## Calculated formation energy, electronic permittivity and transverse speed of sound of crystals of space group I4mm

Listed here are 9 crystals of space group I4mm with their formation energy, electronic permittivity and transverse speed of sound, calculated with PBEsol in VASP.

```
crystal     formation energy (eV/atom)  electronic relative permittivity  transverse speed of sound (km/s)
Cs2SnBrCl5                     -1.5620                             3.073                               1.3
CsRb3I2Br2                     -1.7327                             3.240                               1.4
Cs2SnBr5Cl                     -1.4427                             3.512                               1.2
Cs2TeICl5                      -1.3149                             3.735                               1.3
K4Li4SeS3                      -1.2444                             3.845                               2.8
K4Li4TeS3                      -1.1832                             3.981                               2.6
K4Li4Se3S                      -1.2267                             4.030                               2.5
Cs2TeBr5Cl                     -1.2773                             4.070                               1.2
K4Li4Te3S                      -1.0990                             4.406                               2.1
```

The electronic permittivity is highest for K4Li4Te3S and lowest for Cs2SnBrCl5. Where the formation energy is higher, the electronic permittivity is usually higher too. Compare K4Li4TeS3 and Cs2TeBr5Cl. The formation energy is -1.1832 eV/atom for K4Li4TeS3 and -1.2773 eV/atom for Cs2TeBr5Cl. The electronic permittivity of K4Li4TeS3, 3.981, is nevertheless lower than that of Cs2TeBr5Cl, 4.070. Crystals that contain potassium (4 of them) have a mean electronic permittivity of 4.066, compared with 3.526 for the others.